### Gap between filled and empty levels and substitution energy of scandium-doped crystals that contain aluminium

The table below gathers 6 scandium-doped crystals that contain aluminium and gives their gap between filled and empty levels and substitution energy, all calculated with r2SCAN in VASP 6.6.1.

| crystal | crystal structure | defect | gap between filled and empty levels (eV) | substitution energy (eV) |
|---|---|---|---|---|
| LuAl2BiO6 | R3 | Sc-doped, cell of 40 atoms | 3.9 | -6.084 |
| Al2GaIn3N6 | P3m1 | Sc-doped, cell of 36 atoms | 0.8 | -3.660 |
| AlAgO2 | R-3m | Sc-doped, cell of 28 atoms | 2.0 | -0.621 |
| Al2Ga3InN6 | Pm | Sc-doped, cell of 24 atoms | 1.9 | -0.068 |
| Ti3Al | P6_3/mmc | Sc-doped, cell of 24 atoms | 0.0 | 0.495 |
| CaAl2O4 | P2_1/m | Sc-doped, cell of 28 atoms | 0.4 | 1.648 |

The gap between filled and empty levels and the substitution energy tend to pull in opposite directions: where the gap between filled and empty levels is larger, the substitution energy is usually lower. The trend does not always hold. Sc-doped AlAgO2 has a larger gap between filled and empty levels than Sc-doped Al2GaIn3N6 (2.0 eV against 0.8 eV), yet its substitution energy is higher: -0.621 eV compared with -3.660 eV. The substitution energy spans a range from -6.084 eV for Sc-doped LuAl2BiO6 up to 1.648 eV for Sc-doped CaAl2O4.

Here the defects carry no charge, and their energies are calculated for exchange of atoms with the pure elements.